For 11 films that contain aluminium, we compute the mean nearest-neighbour distance, density of states near the Fermi level and surface energy with PBEsol, using VASP 6.6.1, and collect the results in the table below.

```
crystal          crystal structure    film  mean nearest-neighbour distance (Å)  DOS within 0.2 eV of the Fermi level (states/eV per atom)  surface energy (J/m²)
AlPt(110)                CsCl type  13.0 Å                               2.5992                                                      0.355                   1.18
Al2Cu(110)            antifluorite   6.1 Å                               2.4781                                                      0.438                   1.43
AlCu(10-10)                   R-3m   4.8 Å                               2.4644                                                      0.471                   1.21
NbAl3(100)                  I4/mmm   3.8 Å                               2.6388                                                      0.978                   2.19
AlNi(11-20)                   P3m1   6.8 Å                               2.3496                                                      0.676                   1.56
Al2CoCu(100)                Pmn2_1   8.2 Å                               2.4136                                                      0.384                   1.57
YAl(110)                 CsCl type  10.1 Å                               3.0648                                                      0.593                   1.22
LiAl(110)                    Fd-3m  11.2 Å                               2.7086                                                      0.238                   0.82
MgAl2Cu(001)                  Cmcm   3.6 Å                               2.5249                                                      0.806                   1.61
AlWN2(11-20)                  P3m1   8.9 Å                               1.8794                                                      0.283                   1.50
AlIr2Si2(10-10)              P-3m1   3.6 Å                               2.3424                                                      0.743                   2.22
```

As a rule, the table shows a higher surface energy for crystals whose density of states near the Fermi level is higher. The trend breaks for AlCu(10-10) and AlWN2(11-20). Although the density of states near the Fermi level of AlCu(10-10) is higher (0.471 states/eV per atom, compared with 0.283 states/eV per atom for AlWN2(11-20)), the surface energy of AlCu(10-10) is lower (1.21 J/m², compared with 1.50 J/m²). The surface energy ranges from 0.82 J/m² for LiAl(110) up to 2.22 J/m² for AlIr2Si2(10-10).